Crystals of two elements: mean nearest-neighbour distance and density

This table holds calculated values for 17 crystals of two elements. It gives their mean nearest-neighbour distance and density. optB88-vdW in VASP was used. The mean atomic mass is not a calculated result. It follows from the formula.

```
crystal,structure,mean nearest-neighbour distance (Å),density (g/cm³),mean atomic mass (u)
W2Mo,I4/mmm,2.75,16.08,155
Ta3In,P4/mmm,2.88,14.39,164
GaTe,Cm,2.58,5.23,99
SnS2,CdI2 type,2.61,4.32,61
Ge3Sn,P3m1,2.56,5.13,84
TiCu3,Cu3Au type,2.67,7.35,60
WC,P6_3mc,2.01,12.65,98
WSi2,I4/mmm,2.61,9.61,80
Ni3Ge,Cu3Au type,2.53,9.04,62
SnS2,Fd-3m,2.60,4.23,61
LiAg2,P-3m1,2.75,7.37,74
TiSi2,Fddd,2.55,4.01,35
Fe3As,Pm-3n,2.37,8.21,61
Ti3In,P4/mmm,2.82,5.94,65
PtSb,NiAs type,2.80,12.15,158
Au5W3,Im-3m,2.82,18.50,192
MoB2,P6/mmm,1.97,7.32,39
```

The density and the mean atomic mass tend to rise together. A higher density mostly goes with a higher mean atomic mass. The tendency does not hold for Ni3Ge and GaTe. The density of Ni3Ge is higher (9.04 g/cm³, against 5.23 g/cm³ for GaTe). Its mean atomic mass is lower (62 u, against 99 u). The atoms of GaTe are heavier than those of Ni3Ge. They also take more room, with 31.3 Å³ per atom against 11.4 Å³. That makes GaTe the less dense of the two. The largest value of the density is 18.50 g/cm³, for Au5W3. The smallest is 4.01 g/cm³, for TiSi2.